The table below lists 14 point defects in crystals that contain strontium with their density of states near the Fermi level and change in volume per atom, all calculated with PBEsol in VASP 6.6.1.

| crystal | crystal structure | defect | DOS within 0.4 eV of the Fermi level (states/eV per atom) | change in volume (%) |
|---|---|---|---|---|
| Sr4LiMg | I422 | In-doped, cell of 24 atoms | 1.130 | -0.67 |
| Sr3Ca3Hg4 | Amm2 | 25% Al | 0.916 | -0.16 |
| SrMg2 | P6_3/mmc | Ca-doped, cell of 36 atoms | 0.730 | -0.78 |
| SrCd | CsCl type | Ba-doped, cell of 32 atoms | 0.716 | 0.81 |
| SrPt2 | cubic Laves | Y-doped, cell of 24 atoms | 0.582 | -0.74 |
| Sr2Co2O5 | P4/mmm | 5% N | 0.580 | 0.35 |
| SrCu5 | P6/mmm | 25% Zr | 0.492 | -3.63 |
| SrGaAg2 | R-3m | 25% Ca | 0.474 | -2.15 |
| SrLaCuO4 | I4mm | 5% N | 0.298 | -0.08 |
| SrAl2Ga2 | C2/m | 16.7% La | 0.295 | -0.81 |
| SrSi2 | I4_1/amd | Ca-doped, cell of 30 atoms | 0.290 | -0.91 |
| SrZn13 | Fm-3c | Ga-doped, cell of 28 atoms | 0.196 | 0.82 |
| SrCuSb | P6_3/mmc | Sn-doped, cell of 24 atoms | 0.184 | 0.55 |
| Sr3Hf2TaO9 | P4/mmm | N-doped, cell of 30 atoms | 0.108 | 0.26 |

For this set, knowing the density of states near the Fermi level tells you little about the change in volume per atom. SrCu5 with 25% Zr sits at the low end with a change in volume per atom of -3.63 %, and Ga-doped SrZn13 at the high end with 0.82 %.